Density, minimum optical phonon frequency and maximum zone-centre phonon frequency without LO shift of crystals of two elements

This table covers 17 crystals of two elements. For each, the density, minimum optical phonon frequency and maximum zone-centre phonon frequency without LO shift were computed with SevenNet-0. SevenNet 0.13.0 was used.

| crystal | density (g/cm³) | min. optical phonon at Γ (cm⁻¹) | max. phonon at Γ, no LO shift (cm⁻¹) |
|---|---|---|---|
| TaAl3 (Cu3Au type) | 6.811 | 161.6 | 268 |
| Si3Sn (Pmn2_1) | 3.550 | 69.1 | 423 |
| Pd2Si (antifluorite) | 8.446 | 168.0 | 270 |
| NiAs (NiAs type) | 7.682 | 78.0 | 199 |
| Ta2Co (antifluorite) | 13.573 | 96.1 | 144 |
| GaPt3 (Cu3Au type) | 17.699 | 52.0 | 145 |
| Si3Ge (R3m) | 3.083 | 117.4 | 394 |
| CoAg3 (Cmmm) | 9.804 | -46.2 | 212 |
| CaSi (Cmcm) | 2.387 | 117.2 | 294 |
| Zr3Sn (Pm-3n) | 7.223 | 57.4 | 171 |
| TaMo7 (P4/mmm) | 10.931 | -72.1 | 182 |
| Fe5Ni3 (Cmmm) | 8.258 | 62.5 | 306 |
| Si3Sn (R3m) | 3.593 | 93.2 | 398 |
| RuW (WC type) | 15.646 | 67.8 | 174 |
| RhW (WC type) | 15.572 | 86.7 | 199 |
| PdTe (NiAs type) | 8.735 | 49.4 | 101 |
| TiGa (P4/mmm) | 6.216 | 169.0 | 205 |

At the top of the range in density stands GaPt3, with 17.699 g/cm³. At the bottom stands CaSi, with 2.387 g/cm³. When the crystals are compared, a higher density is usually matched by a lower maximum zone-centre phonon frequency without LO shift. One exception is CoAg3 compared with Zr3Sn: CoAg3 has the higher density of the two (9.804 g/cm³ against 7.223 g/cm³), yet its maximum zone-centre phonon frequency without LO shift is higher (212 cm⁻¹ against 171 cm⁻¹).

In the table, imaginary phonon frequencies are given as negative numbers. A negative entry indicates that the structure is not stable in this form.